Crystals of space group Pmm2: calculated density of states near the Fermi level and minimum optical phonon frequency

The following table gives the density of states near the Fermi level and minimum optical phonon frequency for 11 crystals of space group Pmm2. These values come from LDA calculations carried out in SIESTA.

\begin{tabular}{lrr}
\hline
crystal & DOS within 0.2 eV of the Fermi level (states/eV per atom) & min. optical phonon at Γ (cm⁻¹) \\
\hline
TiMoN2 & 0.09 & 264.49 \\
TaNbN2 & 0.07 & 212.74 \\
TaNbP2 & 0.20 & 121.53 \\
TaNbC2 & 0.78 & 119.90 \\
CuAg2Sn & 0.26 & 76.68 \\
KGaSO & 0.10 & 64.71 \\
InAg3 & 0.27 & 62.72 \\
KGaSeO & 0.23 & 58.92 \\
InAg5SnSb & 0.30 & 47.55 \\
Zn3CuSn2 & 0.30 & 39.90 \\
NiW & 0.88 & 39.10 \\
\hline
\end{tabular}

Where the minimum optical phonon frequency is higher, the density of states near the Fermi level is usually lower. Compared with KGaSeO, TaNbC2 has a higher minimum optical phonon frequency (119.90 cm⁻¹ against 58.92 cm⁻¹) but a higher density of states near the Fermi level (0.78 states/eV per atom against 0.23 states/eV per atom), contrary to the trend. The highest density of states near the Fermi level in the set belongs to NiW, at 0.88 states/eV per atom, while TaNbN2 has the lowest density of states near the Fermi level, at 0.07 states/eV per atom. Although their minimum optical phonon frequency is almost equal, at 121.53 cm⁻¹ for TaNbP2 and 119.90 cm⁻¹ for TaNbC2, the two differ clearly in density of states near the Fermi level: 0.20 states/eV per atom against 0.78 states/eV per atom.